The mean nearest-neighbour distance and density shown here for 9 crystals of space group Cm that contain tin come from GFN1-xTB calculations run in tblite. Mean atomic masses in the table follow from the formulas and are not results of the calculations.

```
crystal     mean nearest-neighbour distance (Å)  mean atomic mass (u)  density (g/cm³)
Si7Sn2C                                    2.26                 44.60            3.588
Si7Ge8Sn                                   2.46                 56.02            3.938
Si4SnC5                                    1.92                 29.11            4.168
Si5Ge2Sn2C                                 2.26                 53.51            4.190
Si3Ge8Sn3                                  2.49                 72.96            4.802
SiGe9Sn2                                   2.49                 76.60            5.044
SiGeSn2                                    2.52                 84.53            5.055
Ge11Sn3                                    2.50                 82.50            5.308
Ge9Sn2C                                    2.34                 75.26            5.556
```

Crystals with a higher mean atomic mass mostly have a larger mean nearest-neighbour distance as well. Not every pair follows this. For Ge9Sn2C, the mean atomic mass is higher than for Si7Ge8Sn (75.26 u against 56.02 u), but the mean nearest-neighbour distance is smaller (2.34 Å against 2.46 Å). Of all entries, SiGeSn2 has the largest mean nearest-neighbour distance, at 2.52 Å, and Si4SnC5 the smallest, at 1.92 Å.